## Crystals of space group R3m: volume per atom and formation energy

Below are SevenNet-0 values of volume per atom and formation energy for 7 crystals of space group R3m, obtained with SevenNet 0.13.0. The mean atomic mass requires no calculation beyond the formula.

| crystal | volume per atom (Å³) | formation energy (eV/atom) | mean atomic mass (u) |
|---|---|---|---|
| Al2In3As4P | 26.34 | −0.32 | 73 |
| Ge2Sn2Pb3C3 | 22.30 | 0.92 | 104 |
| In2PN | 20.82 | 0.11 | 69 |
| HfTaSiC | 14.82 | −0.72 | 100 |
| BaSrTi2O6 | 12.95 | −3.15 | 42 |
| YSc3InN5 | 12.40 | −1.45 | 41 |
| Zr2Hf2NbN5 | 11.82 | −1.60 | 70 |

Where the volume per atom is larger, the formation energy is usually higher too. The trend does not hold for Al2In3As4P and Ge2Sn2Pb3C3: with a larger volume per atom (26.34 Å³ against 22.30 Å³), Al2In3As4P has a lower formation energy (−0.32 eV/atom against 0.92 eV/atom). Extremes of formation energy: Ge2Sn2Pb3C3 at 0.92 eV/atom and BaSrTi2O6 at −3.15 eV/atom.